The formation energies in this table belong to 10 crystals that contain cobalt and result from calculations with r2SCAN in the unnamed plane-wave code. Unlike the other columns, the mean atomic mass comes from the chemical formula, not from a calculation.

```
crystal     structure  formation energy (eV/atom)  mean atomic mass (u)
MnCo          WC type                      0.3995                    57
Nb5Co4W        P4/mmm                      0.0966                    88
TiCo2Mo          Cmmm                      0.0191                    65
CoCuSi4          R-3m                     -0.1142                    39
CoPd3Si8        Pm-3m                     -0.2300                    50
FeCoSi4          Imma                     -0.2417                    38
CoAg2GeSe4     Pmn2_1                     -0.2545                    83
AlCo2           P-3m1                     -0.3446                    48
Co2NiSe4       spinel                     -0.3730                    70
Ba2CoMoO6       Fm-3m                     -2.4891                    53
```

If you sort by formation energy, the mean atomic masses come out with no clear pattern. Of all entries, MnCo shows the highest formation energy (0.3995 eV/atom) and Ba2CoMoO6 the lowest (-2.4891 eV/atom).